The following table gives calculated values for the elastic constant C44, density of states near the Fermi level and mean nearest-neighbour distance of 14 crystals of three elements. The calculations were carried out in VASP with BEEF-vdW.

| crystal | structure | C44 (GPa) | DOS within 0.2 eV of the Fermi level (states/eV per atom) | mean nearest-neighbour distance (Å) |
|---|---|---|---|---|
| Ba3InO | Pm-3m | 18.98 | 0.977 | 3.0036 |
| CuPd2Ge | Heusler | 53.41 | 0.514 | 2.6712 |
| TaCuRu2 | Heusler | 117.55 | 1.327 | 2.6684 |
| FeCo2Pb | Heusler | 58.03 | 1.035 | 2.6634 |
| Fe2CoPb | F-43m | 65.09 | 0.888 | 2.6619 |
| Y3ScO | Pm-3m | 48.50 | 1.283 | 2.6419 |
| AlGaIr2 | P4/mmm | 89.56 | 0.435 | 2.6282 |
| Fe2CoSn | F-43m | 98.21 | 0.781 | 2.6011 |
| Y2Sc2O | P4/mmm | 57.17 | 1.140 | 2.5299 |
| ZnFeCo2 | Heusler | 131.79 | 0.813 | 2.4796 |
| Hf3CdN4 | Pm-3m | 122.22 | 0.167 | 2.2987 |
| MgHf3N4 | Pm-3m | 162.65 | 0.152 | 2.2516 |
| Hf3CuN4 | Pm-3m | 123.22 | 0.300 | 2.2481 |
| Ti4C3N | Pm-3m | 185.19 | 0.233 | 2.1566 |

The elastic constant C44 ranges from 18.98 GPa for Ba3InO to 185.19 GPa for Ti4C3N. In most cases, a crystal whose elastic constant C44 is higher has a mean nearest-neighbour distance that is smaller. Not every crystal fits this picture. For TaCuRu2 the elastic constant C44 is 117.55 GPa, which is higher than the 57.17 GPa of Y2Sc2O, but for Y2Sc2O the mean nearest-neighbour distance is 2.5299 Å, and that of TaCuRu2, 2.6684 Å, is larger. The 4 crystals that contain nitrogen have a mean elastic constant C44 of 148.32 GPa, while the others have a mean of 73.83 GPa.